## Calculated bulk modulus and volume per atom for crystals that contain vanadium

Each row below is one of 10 crystals that contain vanadium, with its bulk modulus and volume per atom as calculated by MACE using MACE-MPA-0.

| crystal | bulk modulus (GPa) | volume per atom (Å³) |
|---|---|---|
| Li2VSe2 (P-4m2) | 27.55 | 21.4 |
| VCr2AlSe6 (R3) | 52.35 | 20.6 |
| Hf2VRh (I4_1/amd) | 133.79 | 17.6 |
| VNiPt (P4/nmm) | 150.98 | 15.1 |
| K2TaVO6 (P4/mmm) | 175.04 | 12.4 |
| VCoSi (half-Heusler) | 193.08 | 13.6 |
| HfVO4 (P2_1/c) | 216.87 | 11.6 |
| TaV6N7 (R-3) | 222.29 | 8.9 |
| Ti3V2CN4 (R-3m) | 242.32 | 9.4 |
| VCrB4 (Pmma) | 279.62 | 7.7 |

On the whole, bulk modulus and volume per atom move in opposite directions here: a higher bulk modulus usually comes with a smaller volume per atom. The trend does not hold for VCoSi and K2TaVO6. VCoSi has a higher bulk modulus than K2TaVO6 (193.08 GPa and 175.04 GPa). Its volume per atom of 13.6 Å³ is still larger than the 12.4 Å³ of K2TaVO6. If you sort by bulk modulus, VCrB4 comes out on top with 279.62 GPa, while Li2VSe2 sits at the bottom with 27.55 GPa.